Listed below are the calculated density of states near the Fermi level and net spin moment per atom of 7 films that contain nickel. The calculations were done with LDA in SIESTA 5.4.2. The crystal structures used here had been relaxed beforehand with PBEsol.

\begin{tabular}{lrrrr}
\hline
crystal & crystal structure & film & DOS within 0.2 eV of the Fermi level (states/eV per atom) & net moment per atom (μB) \\
\hline
Fe2NiPt(110) & Pmmm & 8.5 Å & 0.9 & 1.65 \\
Fe2Ni3(100) & C2/m & 7.1 Å & 1.1 & 1.51 \\
FeCoNi2(110) & Pmmm & 4.0 Å & 1.1 & 1.40 \\
MnNi3(111) & Cu3Au type & 4.0 Å & 1.4 & 1.34 \\
FeNi3(111) & Cu3Au type & 6.0 Å & 1.0 & 1.19 \\
Ni3Pt(111) & Cu3Au type & 6.2 Å & 1.9 & 0.61 \\
NiPd(10-10) & P-3m1 & 9.2 Å & 1.7 & 0.49 \\
\hline
\end{tabular}

In most cases, a higher density of states near the Fermi level goes together with a smaller net spin moment per atom. A comparison of Fe2Ni3(100) with FeNi3(111) runs against this tendency: Fe2Ni3(100) has a higher density of states near the Fermi level (1.1 states/eV per atom against 1.0 states/eV per atom), and yet its net spin moment per atom, 1.51 μB, is larger than the 1.19 μB of FeNi3(111). The net spin moment per atom ranges from 0.49 μB for NiPd(10-10) to 1.65 μB for Fe2NiPt(110). The mean net spin moment per atom is 1.44 μB for the 4 crystals that contain iron and 0.81 μB for all other entries.